For 14 point defects in crystals that contain copper I calculated the defect formation energy, maximum shift of a host atom and outward shift of the neighbours with PBEsol, using Quantum ESPRESSO. The results are in the table.

```
crystal     crystal structure                                                                 defect  defect formation energy (eV)  max. shift of a host atom (Å)  mean outward shift of neighbours (Å)
CuI               zinc blende                                            I vacancy, cell of 31 atoms                          2.09                           2.40                                   2.4
AlCuTe2                 P-3m1                                    Te-on-Cu antisite, cell of 36 atoms                          1.17                           0.23                                   0.2
CuSe2                    Pnnm                                    Se-on-Cu antisite, cell of 24 atoms                          1.13                           0.19                                   0.2
ZnCu2SiSe4                I-4                                    Zn-on-Si antisite, cell of 32 atoms                          0.31                           0.11                                   0.1
Cu3Au5                 I4/mmm            Au-on-Cu antisite (next to 8 Au and 4 Cu), cell of 32 atoms                         −0.13                           0.07                                   0.0
GaCuO2               P6_3/mmc                                    Cu-on-Ga antisite, cell of 32 atoms                          3.43                           0.05                                   0.0
Cu3N                ReO3 type                                           Cu vacancy, cell of 31 atoms                          0.77                           0.06                                   0.0
CoNiCu                   I4mm                                    Ni-on-Co antisite, cell of 27 atoms                         −0.11                           0.03                                   0.0
Al3CoCu2               P4/mmm                                           Cu vacancy, cell of 23 atoms                          0.33                           0.08                                   0.0
Al4CuRu                  R-3m                             Al vacancy (4-fold site), cell of 23 atoms                          2.61                           0.10                                   0.0
AlCu                   P4/mmm  Cu vacancy, +1.5% biaxial strain in the (001) plane, cell of 31 atoms                          0.23                           0.13                                   0.0
Cu2O                     R-3m                                            O vacancy, cell of 23 atoms                          2.71                           0.40                                  −0.3
BaCu2Se2               I4/mmm                                           Se vacancy, cell of 24 atoms                          2.57                           0.32                                  −0.3
NiCuPt           half-Heusler                                           Pt vacancy, cell of 23 atoms                         −0.30                           0.77                                  −0.8
```

I get the highest defect formation energy for the Cu-on-Ga antisite in GaCuO2, at 3.43 eV, and the lowest defect formation energy for the Pt vacancy in NiCuPt, at −0.30 eV. In this set, knowing the maximum shift of a host atom of a crystal tells me little about its defect formation energy.